Volume per atom, band gap and density of crystals of space group P321: calculated values

For 14 crystals of space group P321, the volume per atom, band gap and density were calculated with VASP 6.6.1 at the r2SCAN level. The results are given in the table. Unlike the other quantities, the mean atomic mass follows from the composition alone and was not obtained from the calculations.

| crystal | volume per atom (Å³) | band gap (eV) | density (g/cm³) | mean atomic mass (u) |
|---|---|---|---|---|
| K3Sb2Cl9 | 32.3 | 2.7 | 2.5 | 49 |
| HfGeO4 | 21.3 | 4.5 | 4.1 | 53 |
| AlCl3 | 21.1 | 3.4 | 2.6 | 33 |
| GeSnO4 | 20.5 | 2.9 | 3.4 | 43 |
| ZrSiO4 | 20.3 | 5.2 | 2.5 | 31 |
| Si3Sn2C | 20.1 | 0.7 | 4.6 | 56 |
| TiGeO4 | 19.4 | 4.3 | 2.6 | 31 |
| Al10WMo | 15.1 | 0.0 | 5.0 | 46 |
| LiAu2F6 | 14.3 | 0.0 | 6.7 | 57 |
| LiIn2F6 | 13.9 | 0.0 | 4.7 | 39 |
| ZrTiO2 | 11.7 | 0.0 | 6.1 | 43 |
| SiCO4 | 11.3 | 6.5 | 2.6 | 17 |
| Na2LiF6 | 11.1 | 0.0 | 2.8 | 19 |
| LiCu2F6 | 10.3 | 0.0 | 4.4 | 28 |

A higher density is, in most cases, accompanied by a smaller band gap. HfGeO4 goes against this: its density is higher than that of K3Sb2Cl9 (4.1 g/cm³ against 2.5 g/cm³), yet its band gap is larger (4.5 eV against 2.7 eV). A mean band gap of 3.9 eV is obtained for the 6 crystals that contain oxygen, compared with 0.8 eV for the rest.